### A computational survey of band gaps in crystals with the half-Heusler structure

For 18 crystals with the half-Heusler structure, the band gaps were determined by calculation. The method was HSE06@PBE and the code was GPAW 26.7.0. The calculations employ structures relaxed in advance with PBEsol. The column for mean atomic mass is taken from the formula and is not a result of the calculations.

\begin{tabular}{lrr}
\hline
crystal & band gap (eV) & mean atomic mass (u) \\
\hline
HfPdSn & 0.49 & 134.54 \\
LiZnSb & 1.38 & 64.69 \\
LiCdP & 1.42 & 50.11 \\
LiZnAs & 1.55 & 49.08 \\
HfPtSi & 1.58 & 133.89 \\
LiGaC & 1.67 & 29.56 \\
LiZnN & 1.92 & 28.78 \\
LiZnP & 1.94 & 34.43 \\
LiMgAs & 1.97 & 35.39 \\
CsKSe & 2.73 & 83.66 \\
RbKTe & 2.79 & 84.06 \\
KNaSe & 2.95 & 47.02 \\
CsKS & 3.02 & 68.02 \\
PbICl & 3.18 & 123.18 \\
NaLiSe & 3.47 & 36.30 \\
ZrNF & 4.93 & 41.41 \\
BaICl & 5.62 & 99.89 \\
BaIF & 6.41 & 94.41 \\
\hline
\end{tabular}

The largest band gap in the table belongs to BaIF (6.41 eV), and the smallest to HfPdSn (0.49 eV). For the crystals listed, knowledge of the band gap gives little indication of the mean atomic mass. Despite an almost identical band gap, at 1.55 eV for LiZnAs and 1.58 eV for HfPtSi, the two crystals differ markedly in mean atomic mass: 49.08 u against 133.89 u. The band gap varies non-monotonically through LiZnN 1.92 eV, LiZnP 1.94 eV, LiZnAs 1.55 eV, LiZnSb 1.38 eV, a sequence in which only one element changes, down a single group. The mean band gap is 5.07 eV for the 3 crystals that contain iodine and 2.25 eV for all others.